A table of Debye temperature and elastic constant C11 for crystals of space group R-3

This table brings together 7 crystals of space group R-3 and their Debye temperature and elastic constant C11. The numbers come from r2SCAN+D3(BJ) calculations run in the unnamed plane-wave code.

| crystal | elastic Debye temperature (K) | C11 (GPa) |
|---|---|---|
| Al2O3 | 978 | 499.5 |
| MgGeO3 | 732 | 390.0 |
| MgTiO3 | 762 | 352.1 |
| MgSnO3 | 580 | 313.6 |
| Lu2O3 | 393 | 296.3 |
| NaTaO3 | 379 | 236.7 |
| NaNbO3 | 463 | 221.0 |

On the whole, crystals with a higher Debye temperature also have a higher elastic constant C11, though not every pair follows this. MgTiO3 goes against this: its Debye temperature is higher than that of MgGeO3 (762 K against 732 K), yet its elastic constant C11 is lower (352.1 GPa against 390.0 GPa). The elastic constant C11 ranges from 221.0 GPa for NaNbO3 up to 499.5 GPa for Al2O3.